# Comparing maximum atomic spin moment and maximum gap near the Fermi level across point defects in crystals that contain nickel

The following table covers 14 point defects in crystals that contain nickel. It shows their calculated maximum atomic spin moment and maximum gap near the Fermi level, obtained with PBE in CP2K. These results rest on structures relaxed with PBEsol, which is another method than the one used here.

```
crystal,crystal structure,defect,max. spin moment of an atom (μB),max. gap near the Fermi level (eV)
Mn3NiF8,P2/m,"Ni-on-Mn antisite (site 2 of 2), cell of 24 atoms",4.9,0.97
Sr2NiWO6,I4/m,"Mo-doped, cell of 40 atoms",1.6,1.06
NiSb2O4,P4_2/mbc,"Bi-doped, cell of 28 atoms",1.6,0.35
TiNi2O4,spinel,25% Al,1.5,0.92
CsNiCl3,P6_3/mmc,25% Cu,1.5,2.37
NiO,R-3m,"Ni vacancy, cell of 27 atoms",1.4,0.55
TiNiO3,R-3,"Ni vacancy, cell of 39 atoms",1.4,0.84
Mg3NiF8,P2/m,"F vacancy (site 3 of 4), cell of 23 atoms",1.4,0.85
RbNiCl3,P6_3/mmc,"Rb vacancy, cell of 29 atoms",1.3,1.03
Sr2NiMoO6,I4/m,"Sr vacancy, cell of 39 atoms",1.3,0.28
KNiPS4,P4_2/mnm,"Ba-doped, cell of 28 atoms",0.3,0.44
Cs2Ni3P2I2,Fmm2,8.33% Cu,0.2,0.73
CsRbNiF6,F-43m,"Ba-doped, cell of 36 atoms",0.2,1.51
La2ZnNiO6,R-3,"Zn vacancy, cell of 39 atoms",0.2,0.83
```

The maximum gap near the Fermi level is largest for CsNiCl3 with 25% Cu (2.37 eV) and smallest for the Sr vacancy in Sr2NiMoO6 (0.28 eV). The maximum gap near the Fermi level and the maximum atomic spin moment show no clear relation in this table. The 3 crystals that contain caesium have a mean maximum gap near the Fermi level of 1.54 eV. For the rest, the mean is 0.74 eV.